Computed density and volume per atom for crystals that contain strontium

The table gives the density and volume per atom calculated for 11 crystals that contain strontium. The calculations were performed with SevenNet at the SevenNet-0+D3(BJ) level. The values of the mean atomic mass follow from the formula of each crystal and are not computed quantities.

| crystal | structure | density (g/cm³) | mean atomic mass (u) | volume per atom (Å³) |
|---|---|---|---|---|
| BaSrTe2O6 | Pm | 5.4 | 57.6 | 17.606 |
| SrZr2Nb2Pb2O12 | R-3m | 6.4 | 55.9 | 14.455 |
| SrHfTaNbO8 | Cm | 6.5 | 55.7 | 14.124 |
| BaSrF4 | R-3m | 4.5 | 50.2 | 18.498 |
| Sr2HN | R-3m | 4.1 | 47.6 | 19.100 |
| Sr2ZnTeO6 | C2/m | 6.1 | 46.4 | 12.732 |
| BaSrZrTiO6 | I-4 | 5.6 | 46.0 | 13.537 |
| Sr2ZrTiO6 | Amm2 | 5.0 | 41.0 | 13.542 |
| SrTiO3 | cubic perovskite | 5.1 | 36.7 | 12.021 |
| SrTiO3 | P4mm | 5.1 | 36.7 | 12.031 |
| SrB6 | Pm-3m | 3.5 | 21.8 | 10.345 |

The volume per atom ranges from 10.345 Å³ for SrB6 to 19.100 Å³ for Sr2HN. In most cases, the mean atomic mass is higher where the volume per atom is larger. An exception is found for Sr2HN and SrZr2Nb2Pb2O12. The volume per atom of Sr2HN is larger (19.100 Å³ against 14.455 Å³), yet its mean atomic mass is lower (47.6 u against 55.9 u). A mean volume per atom of 16.547 Å³ is obtained for the 3 crystals that contain barium, and one of 13.544 Å³ for the remaining crystals.